We calculate the change in volume per atom, gap between filled and empty levels and distance to the site's neighbours of 12 silicon-doped crystals that contain oxygen with HSE06, using the unnamed code, and collect the values in the table below.

| crystal | crystal structure | defect | change in volume (%) | gap between filled and empty levels (eV) | mean distance to neighbours (Å) |
|---|---|---|---|---|---|
| La2MgGeO6 | R-3 | Si-doped, cell of 40 atoms | -1.4 | 5.979 | 1.8053 |
| Ca2SnO4 | Pbam | Si-doped, cell of 28 atoms | -3.9 | 4.484 | 1.8808 |
| ZnGeO3 | R3c | Si-doped, cell of 40 atoms | -1.4 | 3.893 | 1.8253 |
| Cu2GeO4 | I4_1/amd | Si-doped, cell of 28 atoms | -0.8 | 3.207 | 1.6477 |
| LiC2O2 | C2/m | Si-doped, cell of 50 atoms | 1.6 | 3.014 | 1.5510 |
| KPH2O4 | Fdd2 | Si-doped, cell of 32 atoms | 2.8 | 2.174 | 1.6313 |
| BaTiO3 | R3m | Si-doped, cell of 35 atoms | 6.7 | 1.842 | 2.4285 |
| ZrO2 | P2_1/c | Si-doped, cell of 24 atoms | 2.9 | 1.782 | 2.2866 |
| NiO | R-3m | Si-doped, cell of 64 atoms | 1.6 | 1.707 | 2.1855 |
| SrTiO3 | I4/mcm | Si-doped, cell of 40 atoms | 6.2 | 1.550 | 2.3467 |
| PbTiO3 | P4mm | Si-doped, cell of 30 atoms | 7.0 | 0.912 | 2.4181 |
| In2O3 | R-3c | Si-doped, cell of 30 atoms | 12.6 | 0.833 | 2.1225 |

Si-doped La2MgGeO6 has the largest gap between filled and empty levels in the table, 5.979 eV, and Si-doped In2O3 has the smallest, 0.833 eV. The gap between filled and empty levels and the change in volume per atom largely run against each other: a larger gap between filled and empty levels usually comes with a smaller change in volume per atom.

The tendency does not hold for Si-doped BaTiO3 and Si-doped NiO. With 1.842 eV against 1.707 eV, Si-doped BaTiO3 has the larger gap between filled and empty levels, yet its change in volume per atom is larger: 6.7 % against 1.6 %. The 3 crystals that contain germanium have a mean gap between filled and empty levels of 4.360 eV, the others a mean of 2.033 eV.